The following table gives the calculated minimum direct gap and effective electron mass of 12 crystals that contain hafnium. The calculations were carried out with PBEsol in VASP. Relaxation of the crystal structures had been carried out with PBE before the present calculations were made. No calculation enters the mean atomic mass, which is fixed by the formula of each crystal.

\begin{tabular}{lrrr}
\hline
crystal & minimum direct gap (eV) & electron mass (mₑ) & mean atomic mass (u) \\
\hline
Lu4HfSe4O4 (C2/m) & 0.91 & 0.301 & 97 \\
Sr2HfPbO6 (P4/mmm) & 1.02 & 0.200 & 66 \\
ZrHf3O8 (Cmmm) & 3.63 & 0.836 & 63 \\
Sr4Hf3O10 (I4/mmm) & 3.81 & 0.500 & 62 \\
HfSnO4 (P2/c) & 3.14 & 0.411 & 60 \\
Hf2GeO6 (C222) & 4.45 & 0.646 & 58 \\
ZrHfO4 (Pmmn) & 4.13 & 0.910 & 56 \\
HfSn3O8 (C2/m) & 1.64 & 0.256 & 55 \\
CaHfO3 (cubic perovskite) & 3.94 & 0.501 & 53 \\
Hf3Si3N8 (Imm2) & 1.34 & 0.479 & 52 \\
SrHfAl2O6 (R32) & 3.57 & 0.604 & 42 \\
ZrHfTi2O8 (Imm2) & 2.40 & 1.234 & 41 \\
\hline
\end{tabular}

The minimum direct gap ranges from 0.91 eV for Lu4HfSe4O4 to 4.45 eV for Hf2GeO6. The minimum direct gap tends to be larger where the effective electron mass is larger. An exception is provided by ZrHfTi2O8 and CaHfO3. The effective electron mass is larger for ZrHfTi2O8, at 1.234 mₑ compared with 0.501 mₑ, yet the minimum direct gap of ZrHfTi2O8 is smaller, at 2.40 eV compared with 3.94 eV. Whether each of these crystals can actually be made is not established by such calculations. Some are known only as computed structures.